Minimum direct gaps of crystals that contain barium

The minimum direct gaps in this table come from PBE0+D3(BJ)-ATM calculations in the unnamed code and cover 6 crystals that contain barium. I used structures that had already been relaxed with PBE. The mean atomic mass needs no calculation and follows directly from each formula.

```
crystal                 mean atomic mass (u)  minimum direct gap (eV)
BaSrTi2O6 (P4mm)                        41.7                    4.098
BaSrHf2O6 (Pmm2)                        67.8                    6.034
BaSrCa2Ti4O12 (I4/mmm)                  34.4                    4.037
Ba2HfTiO6 (Pmm2)                        59.7                    5.041
BaSrTi2O6 (Pm)                          41.7                    4.684
Ba3Ti2SnO9 (P4/mmm)                     51.4                    4.091
```

I see a general tendency for a larger minimum direct gap to go with a higher mean atomic mass. One exception is BaSrTi2O6 (Pm): its minimum direct gap is larger than that of Ba3Ti2SnO9 (4.684 eV against 4.091 eV), yet its mean atomic mass is lower (41.7 u against 51.4 u). The minimum direct gap hardly separates BaSrCa2Ti4O12 (4.037 eV) from Ba3Ti2SnO9 (4.091 eV). The mean atomic mass does: 34.4 u against 51.4 u. Of all entries, BaSrHf2O6 has the largest minimum direct gap, at 6.034 eV, and BaSrCa2Ti4O12 has the smallest, at 4.037 eV.